Calculations with rVV10 in the unnamed plane-wave code gave the density of states near the Fermi level, mean nearest-neighbour distance and formation energy of 17 crystals that contain zirconium. The table below shows the results. The mean atomic mass comes from the formula alone, not from the calculations.

```
crystal     structure  mean atomic mass (u)  DOS within 0.2 eV of the Fermi level (states/eV per atom)  mean nearest-neighbour distance (Å)  formation energy (eV/atom)
ZrTaTe4          P2/m                   130                                                        0.6                                2.864                       -0.53
ZrMoTe4          P2/m                   116                                                        0.8                                2.831                       -0.38
ZrWTe3S          P3m1                   115                                                        0.5                                2.758                       -0.42
ZrHfTe2Se2       P2/m                   114                                                        0.2                                2.781                       -1.04
Zr2AlRh4Bi       R-3m                   104                                                        0.5                                2.677                       -0.71
ZrPtAs2Br2         Pm                    99                                                        0.3                                2.655                       -0.74
ZrWTe2S2        P-6m2                    99                                                        0.6                                2.726                       -0.61
ZrSnTe2S2       P-6m2                    88                                                        0.4                                2.834                       -0.46
ZrMoSe4          P2/m                    84                                                        0.6                                2.633                       -0.78
ZrSe2        fluorite                    83                                                        0.7                                2.878                       -1.00
ZrGeSnC           R3m                    74                                                        0.4                                2.357                        0.17
ZrWS4            P2/m                    67                                                        0.6                                2.487                       -1.09
Zr2TaS6          C2/m                    62                                                        0.4                                2.530                       -1.49
Zr2NbCN2           Pm                    53                                                        0.6                                2.209                       -0.97
ZrSi3Ge2C2       P3m1                    43                                                        0.3                                2.136                        0.16
ZrSi4Ge2C3       P3m1                    38                                                        0.3                                2.117                        0.07
ZrSi2C3          P3m1                    31                                                        0.3                                1.893                        0.44
```

The mean nearest-neighbour distance ranges from 1.893 Å for ZrSi2C3 to 2.878 Å for ZrSe2. Crystals with a larger mean nearest-neighbour distance mostly have a higher mean atomic mass as well. The tendency does not hold for ZrSe2 and ZrWTe3S. The mean nearest-neighbour distance of ZrSe2 is larger: 2.878 Å against 2.758 Å. But its mean atomic mass is lower: 83 u against 115 u. The mean nearest-neighbour distance of ZrSnTe2S2, 2.834 Å, is larger than the 2.677 Å of Zr2AlRh4Bi. Even so, the mean atomic mass of ZrSnTe2S2 is lower, at 88 u compared with 104 u for Zr2AlRh4Bi. This is also an exception. The mean nearest-neighbour distance of ZrTaTe4 and ZrSe2 is nearly the same (2.864 Å and 2.878 Å). Their mean atomic mass values, 130 u and 83 u, are clearly apart.

These calculations do not tell whether each crystal can be made. Some are known only on paper.